Values of band gap and effective electron mass for 9 crystals that contain magnesium are given below. They were computed with VASP using LAK. Structure relaxation was carried out with r2SCAN prior to the calculations reported here. The column for mean atomic mass is computed from the formula alone.

| crystal | structure | band gap (eV) | mean atomic mass (u) | electron mass (mₑ) |
|---|---|---|---|---|
| MgHg7O8 | Cm | 0.44 | 97.28 | 0.42 |
| MgCd4HgSe6 | Cm | 1.29 | 95.70 | 0.13 |
| MgZnSe2 | Cm | 3.04 | 61.91 | 0.20 |
| Mg3Hf2O7 | Cmc2_1 | 5.51 | 45.16 | 0.46 |
| MgSc2HfO6 | Imm2 | 3.72 | 38.87 | 0.86 |
| Mg3Zn5O8 | Pm | 2.30 | 32.99 | 0.29 |
| MgZnGeO4 | Cm | 2.27 | 32.33 | 0.32 |
| Mg3Sc2Al3InO12 | Cm | 4.64 | 26.22 | 0.44 |
| NaMgBO3 | C2/c | 4.75 | 17.68 | 0.47 |

The data show a general tendency for band gap to increase as effective electron mass increases. MgHg7O8 and MgZnSe2 do not follow this tendency. The effective electron mass of MgHg7O8 is larger (0.42 mₑ vs. 0.20 mₑ), yet its band gap is smaller than that of MgZnSe2 (0.44 eV vs. 3.04 eV). Band gap: maximum 5.51 eV for Mg3Hf2O7, minimum 0.44 eV for MgHg7O8.